GPAW calculations with LDA give the density of states near the Fermi level and maximum atomic spin moment of the 10 crystals that contain sulfur listed here. All crystal structures had been relaxed with rev-vdW-DF2 prior to these calculations.

| crystal | structure | DOS within 0.2 eV of the Fermi level (states/eV per atom) | max. spin moment of an atom (μB) |
|---|---|---|---|
| VSn2S6 | P-3m1 | 0.323 | 1.073 |
| VSnSe2S2 | P3m1 | 0.411 | 1.090 |
| VPtSe2S2 | P3m1 | 0.414 | 1.168 |
| ZrNbVS6 | P3m1 | 0.479 | 0.963 |
| FeWSeS3 | P3m1 | 0.527 | 1.456 |
| ReSnTe2S2 | P-6m2 | 0.552 | 0.000 |
| ReMoSeS3 | P3m1 | 0.615 | 0.000 |
| MnSeS | P2/m | 0.616 | 2.603 |
| Ga2FeS4 | P-3m1 | 0.672 | 3.068 |
| VS2 | P6_3/mmc | 1.030 | 0.027 |

The density of states near the Fermi level barely separates ReMoSeS3 (0.615 states/eV per atom) from MnSeS (0.616 states/eV per atom), whereas the maximum atomic spin moment does: 0.000 μB against 2.603 μB. The maximum atomic spin moment appears unrelated to the density of states near the Fermi level within this set.